The table below lists the elastic constant C33 and density of 10 crystals of space group P4/mmm, calculated with PET-OMAD-S in UPET.

```json
[
  {"crystal": "TiTa3C4", "C33 (GPa)": 637.04, "density (g/cm³)": 12.39},
  {"crystal": "TaVC2", "C33 (GPa)": 635.71, "density (g/cm³)": 10.63},
  {"crystal": "Ta2Al5Cu", "C33 (GPa)": 227.58, "density (g/cm³)": 7.58},
  {"crystal": "Ag4BN2Cl", "C33 (GPa)": 118.38, "density (g/cm³)": 6.81},
  {"crystal": "NaSc2AgTe4", "C33 (GPa)": 138.02, "density (g/cm³)": 5.92},
  {"crystal": "Al5Ag3", "C33 (GPa)": 153.14, "density (g/cm³)": 5.86},
  {"crystal": "CaMg2BiN", "C33 (GPa)": 140.07, "density (g/cm³)": 5.47},
  {"crystal": "Sc2ZnGa", "C33 (GPa)": 108.31, "density (g/cm³)": 5.19},
  {"crystal": "Mg2GePBr3", "C33 (GPa)": 103.68, "density (g/cm³)": 4.07},
  {"crystal": "Li2MgSb", "C33 (GPa)": 70.61, "density (g/cm³)": 3.44}
]
```

In general, a higher density goes with a higher elastic constant C33 in this table, though not in every case. For Ag4BN2Cl and Al5Ag3, the tendency is reversed. Although Ag4BN2Cl has the higher density (6.81 g/cm³ against 5.86 g/cm³), its elastic constant C33 of 118.38 GPa is lower than that of Al5Ag3, 153.14 GPa. For density, the extremes are TiTa3C4 with 12.39 g/cm³ and Li2MgSb with 3.44 g/cm³.